# Crystals that contain carbon and their densities of states near the Fermi level

This table covers 6 crystals that contain carbon. Their densities of states near the Fermi level were calculated with vdW-DF3-opt1 using Quantum ESPRESSO 7.5. The crystal structures had been relaxed with r2SCAN before these calculations. Unlike the other columns, the mean atomic mass requires no calculation beyond the formula.

```
crystal    structure  DOS within 0.2 eV of the Fermi level (states/eV per atom)  mean atomic mass (u)
Ta2AlC      P6_3/mmc                                                      0.339                 100.2
V2GaC       P6_3/mmc                                                      0.577                  45.9
ZrCoBC        P4/nmm                                                      0.306                  43.2
Zr2Ti2C3N       R-3m                                                      0.245                  41.0
Si7C              R3                                                      0.124                  26.1
Si5C3           Pmm2                                                      0.208                  22.1
```

Of the crystals listed, V2GaC has the highest density of states near the Fermi level, 0.577 states/eV per atom, and Si7C the lowest, 0.124 states/eV per atom. Crystals with a higher mean atomic mass tend to have a higher density of states near the Fermi level as well. Compared with V2GaC, Ta2AlC has a higher mean atomic mass, 100.2 u against 45.9 u. Even so, its density of states near the Fermi level of 0.339 states/eV per atom is lower than that of V2GaC, 0.577 states/eV per atom.